The following table holds calculated formation energy and band gap for 13 crystals that contain oxygen. The calculations used PBE and were run in Quantum ESPRESSO 7.5.

\begin{tabular}{lrr}
\hline
crystal & formation energy (eV/atom) & band gap (eV) \\
\hline
SnCO4 (C2) & -1.149 & 2.21 \\
Au3Pb2Sb3O8 (R32) & -0.513 & 0.00 \\
CdCoO3 (R-3) & -0.936 & 0.00 \\
SrAl2SnO6 (P4/mmm) & -2.217 & 0.00 \\
Zr2HfGeO8 (Cm) & -2.912 & 3.42 \\
Lu3TaO7 (Cmcm) & -3.415 & 3.49 \\
LiNbMnO4 (P4\_322) & -2.215 & 1.20 \\
PtOsO4 (Cmmm) & -0.712 & 0.00 \\
BaLaNi2O6 (P4/mmm) & -1.815 & 0.00 \\
Ba3HfTi2O9 (P4mm) & -3.161 & 1.82 \\
RuSnPb2O6 (I4/m) & -1.076 & 0.00 \\
La2ZrPbO6 (R-3) & -2.845 & 2.59 \\
W3SnO8 (Immm) & -1.684 & 0.00 \\
\hline
\end{tabular}

The highest formation energy in the table belongs to Au3Pb2Sb3O8, the lowest formation energy to Lu3TaO7. A larger band gap is, for the most part, accompanied by a lower formation energy. SnCO4 and SrAl2SnO6 go against this tendency: SnCO4 has the larger band gap of the two (2.21 eV against 0.00 eV), yet its formation energy, -1.149 eV/atom, is higher than that of SrAl2SnO6, -2.217 eV/atom.